For this exercise we calculated the gap between filled and empty levels, maximum atomic spin moment, change in volume per atom and distance to the site's neighbours of 9 point defects in crystals that contain oxygen with PBEsol, using the unnamed code, and collected the results in the table.

| crystal | crystal structure | defect | gap between filled and empty levels (eV) | max. spin moment of an atom (μB) | change in volume (%) | mean distance to neighbours (Å) |
|---|---|---|---|---|---|---|
| MgSiO3 | Cmcm | 8.33% Bi | 0.04 | 0.168 | 5.06 | 2.146 |
| YAlO3 | R32 | 16.7% N | 0.26 | 0.526 | 2.07 | 2.094 |
| SiO2 | P4_12_12 | 3.12% C | 2.05 | 0.989 | 2.16 | 1.798 |
| Lu3GaO6 | R-3 | Cd-doped, cell of 40 atoms | 0.00 | 0.093 | 2.28 | 2.194 |
| SnO2 | rutile | 6.25% P | 0.00 | 0.459 | 6.23 | 2.387 |
| LiC2O2 | C2/m | P-doped, cell of 50 atoms | 0.59 | 0.127 | 3.42 | 1.529 |
| CaAl2O4 | P2_1/m | Hg-doped, cell of 56 atoms | 0.43 | 0.251 | 3.15 | 2.150 |
| LaVO4 | P2_1/c | P-doped, cell of 24 atoms | 0.25 | 0.303 | 5.47 | 1.773 |
| Si3CO8 | C2 | In-doped, cell of 48 atoms | 0.02 | 0.162 | 3.74 | 2.049 |

The distance to the site's neighbours ranges from 1.529 Å for P-doped LiC2O2 to 2.387 Å for SnO2 with 6.25% P. In most cases, the crystal with the larger gap between filled and empty levels has the smaller distance to the site's neighbours. Hg-doped CaAl2O4 and In-doped Si3CO8 go against this. The gap between filled and empty levels is larger for Hg-doped CaAl2O4 (0.43 eV) than for In-doped Si3CO8 (0.02 eV), whereas the distance to the site's neighbours of Hg-doped CaAl2O4, 2.150 Å, is larger than that of In-doped Si3CO8, 2.049 Å.